# Crystals of space group P4/mmm: elastic constant C13 and density

The values of elastic constant C13 and density shown here for 15 crystals of space group P4/mmm were obtained from calculations with PET-MAD-S 1.6, run in UPET. The mean atomic mass is not a result of the calculations, but follows directly from the chemical formula. Whether every crystal considered here can be made is not something these calculations can establish, and some exist only on paper.

| crystal | mean atomic mass (u) | C13 (GPa) | density (g/cm³) |
|---|---|---|---|
| CaMgH4 | 11.4 | 11.3 | 1.77 |
| Mg2SnPCl3 | 43.5 | 22.0 | 3.17 |
| Y2PCl3 | 52.5 | 4.0 | 3.21 |
| RbNaF2 | 36.6 | 14.3 | 3.27 |
| CsNaF2 | 48.5 | 15.2 | 3.65 |
| Li4Cd2CS2 | 36.5 | 19.9 | 3.89 |
| BaYSe2F | 80.6 | 15.6 | 4.89 |
| Sr2ZrHfO6 | 54.1 | 70.4 | 6.38 |
| Pb2SbI | 165.8 | 12.6 | 7.82 |
| CdHgTeS | 118.2 | 42.5 | 7.93 |
| TaNbP2 | 84.0 | 75.5 | 8.58 |
| GaBi | 139.4 | 40.0 | 8.86 |
| ZrHfCN | 73.9 | 68.8 | 9.94 |
| InCuAu2 | 143.1 | 99.6 | 14.01 |
| InPt6Sb | 175.9 | 142.9 | 17.78 |

As a rule, though not without exceptions, the elastic constant C13 is higher for crystals whose density is higher. The tendency does not hold for Pb2SbI and Mg2SnPCl3. Although the density of Pb2SbI is higher (7.82 g/cm³ compared with 3.17 g/cm³), its elastic constant C13 of 12.6 GPa is lower than the 22.0 GPa of Mg2SnPCl3. The comparison of GaBi with Sr2ZrHfO6 also runs against the tendency. The density of GaBi is higher (8.86 g/cm³ versus 6.38 g/cm³), but its elastic constant C13 is lower (40.0 GPa versus 70.4 GPa). In elastic constant C13, the table spans from Y2PCl3, at 4.0 GPa, up to InPt6Sb, at 142.9 GPa.